### Table of defect formation energy and maximum atomic spin moment for point defects in crystals that contain oxygen

The following table gives calculated values of defect formation energy and maximum atomic spin moment for 16 point defects in crystals that contain oxygen. All calculations used PBE and were run in CP2K.

| crystal | crystal structure | defect | defect formation energy (eV) | max. spin moment of an atom (μB) |
|---|---|---|---|---|
| Zr2HfSiO8 | Cmmm | Hf vacancy, cell of 47 atoms | 14.585 | 0.5 |
| MgZnO2 | P-4m2 | Zn vacancy, cell of 31 atoms | 5.876 | 0.4 |
| CdAl2O4 | spinel | Cd vacancy, cell of 27 atoms | 4.845 | 0.5 |
| LiTaO3 | R3c | Ta-on-Li antisite, cell of 40 atoms | 4.117 | 1.1 |
| ZrO2 | Pbcn | Zr interstitial, cell of 25 atoms | 3.885 | 1.1 |
| Mg3ZnO4 | Pm-3m | Zn vacancy, cell of 31 atoms | 3.676 | 0.2 |
| Sr2ZrTiO6 | I4/m | Ti-on-Sr antisite, cell of 30 atoms | 2.780 | 1.3 |
| CrPdO2 | R-3m | C interstitial, cell of 29 atoms | 2.772 | 3.0 |
| PdSeO3 | – | Se vacancy, sheet, cell of 19 atoms | 2.685 | 0.6 |
| WO3 | ReO3 type | H interstitial, cell of 33 atoms | 2.443 | 1.0 |
| NaHO | P2_1/m | H interstitial, cell of 25 atoms | 2.439 | 0.5 |
| AgNO3 | R3c | N vacancy, cell of 39 atoms | 2.329 | 0.3 |
| ZrHf3O8 | I-42m | Li interstitial, cell of 25 atoms | 1.926 | 1.0 |
| SrCdAg4O4 | C2 | Ag vacancy (site 1 of 2), cell of 29 atoms | 1.114 | 0.1 |
| ZrFe2PbO6 | R3 | Pb-on-Fe antisite (site 2 of 2), cell of 30 atoms | 0.971 | 4.1 |
| AlGaCu2O4 | P2/m | O interstitial, cell of 33 atoms | 0.350 | 0.5 |

The largest maximum atomic spin moment in the table belongs to the Pb-on-Fe antisite in ZrFe2PbO6, with 4.1 μB. The smallest belongs to the Ag vacancy in SrCdAg4O4, with 0.1 μB. No clear trend connects the maximum atomic spin moment with the defect formation energy for these crystals.